Calculated values of the density and volume per atom are reported for 11 crystals that contain gold. The unnamed code was used throughout, with PBEsol as the method.

```
crystal,structure,density (g/cm³),volume per atom (Å³)
NiAgAu2,F-43m,15.1,15.4
Tl2AgAuO4,P-6m2,10.0,16.2
AgAu3,Pmm2,17.1,16.9
LiScAuSn,F-43m,8.4,18.1
InAu4Pd7,P-43m,12.1,18.9
LaZnAuAs2,P3m1,8.3,22.0
Tl2Au,I4/mcm,13.8,24.3
La3Ag3AuSn4,Cm,8.8,24.3
AuSn2,fluorite,9.7,24.8
ZnAu2SnSe4,I-42m,7.3,25.5
Au2BrCl,I4_1md,8.1,26.2
```

On the whole, crystals with a higher density are found to have a smaller volume per atom. Contrary to this tendency, Tl2Au has a higher density than LiScAuSn (13.8 g/cm³ against 8.4 g/cm³), while its volume per atom is larger (24.3 Å³ against 18.1 Å³). Since the density is the mean atomic mass divided by the volume per atom, the larger volume per atom of Tl2Au is compensated by its heavier atoms. With a mean atomic mass of 202 u against 92 u for LiScAuSn, Tl2Au is therefore the denser of the two. Of all entries, AgAu3 shows the highest density (17.1 g/cm³) and ZnAu2SnSe4 the lowest (7.3 g/cm³). The mean density amounts to 8.6 g/cm³ for the 4 crystals that contain tin and to 12.1 g/cm³ for the others.